The table lists the calculated degree of spin polarisation near the Fermi level and net spin moment per atom of 8 crystals of three elements, obtained with PBE in FLEUR. The structures had been relaxed with PBEsol before these calculations.

\begin{tabular}{lrrr}
\hline
crystal & structure & degree of spin polarisation (\%) & net moment per atom (μB) \\
\hline
InFe3Rh4 & Pmmm & 79 & 1.572 \\
CaHoPd2 & Heusler & 95 & 0.908 \\
ZnFeO2 & P4/mmm & 96 & 1.006 \\
Fe3NiP & Pm-3m & 66 & 1.427 \\
NaVSe2 & R-3m & 100 & 0.500 \\
LiVSe2 & R-3m & 100 & 0.500 \\
InFe3Ir4 & Pmmm & 53 & 1.536 \\
Fe2CoPd & P4/mmm & 66 & 1.844 \\
\hline
\end{tabular}

Averaged over the 5 crystals that contain iron, the degree of spin polarisation near the Fermi level is 72 %. The remaining crystals average 98 %. A higher degree of spin polarisation near the Fermi level mostly goes with a smaller net spin moment per atom. Against this tendency, InFe3Rh4 has a higher degree of spin polarisation near the Fermi level than Fe3NiP (79 % and 66 %) and still a larger net spin moment per atom (1.572 μB and 1.427 μB).